## Table of Debye temperature, mean nearest-neighbour distance and Young's modulus: crystals that contain antimony

The table below lists the Debye temperature, mean nearest-neighbour distance and Young's modulus of 14 crystals that contain antimony, calculated at the GFN1-xTB level with tblite.

| crystal | structure | elastic Debye temperature (K) | mean nearest-neighbour distance (Å) | Young's modulus (GPa) |
|---|---|---|---|---|
| B8SbAsP6 | Amm2 | 801.31 | 1.99 | 295 |
| Ga4SbAsP2 | Cm | 300.67 | 2.47 | 80 |
| In5SbP4 | I-4 | 225.40 | 2.60 | 55 |
| Al2Ga2SbAsP2 | Pm | 320.77 | 2.41 | 80 |
| Al3Ga3SbAs5 | P3m1 | 261.72 | 2.45 | 62 |
| Ga6SbAs2P3 | P3m1 | 291.78 | 2.47 | 75 |
| Ga8Sb2As3P3 | Pm | 285.10 | 2.48 | 76 |
| Ga4SbAs3 | P6_3mc | 260.65 | 2.52 | 70 |
| Al2Ga2SbAs2P | P2 | 287.16 | 2.43 | 70 |
| B5SbAs2P2 | I-4m2 | 683.19 | 2.03 | 281 |
| Al2Ga4SbAs2P3 | Cm | 322.77 | 2.44 | 82 |
| Ga7SbAs5P | R3m | 266.77 | 2.49 | 69 |
| Al6SbAsP4 | Cm | 390.10 | 2.39 | 85 |
| Al2Ga2SbAsP2 | P-4 | 321.74 | 2.42 | 80 |

Crystals whose mean nearest-neighbour distance is larger mostly show a lower Debye temperature. Compare Ga4SbAsP2 with Al2Ga2SbAs2P: mean nearest-neighbour distance 2.47 Å against 2.43 Å, Debye temperature 300.67 K against 287.16 K. Here the larger mean nearest-neighbour distance comes with a higher Debye temperature, contrary to the tendency.

Whether each of these crystals can actually be prepared is not shown by such calculations, and some of them are purely hypothetical.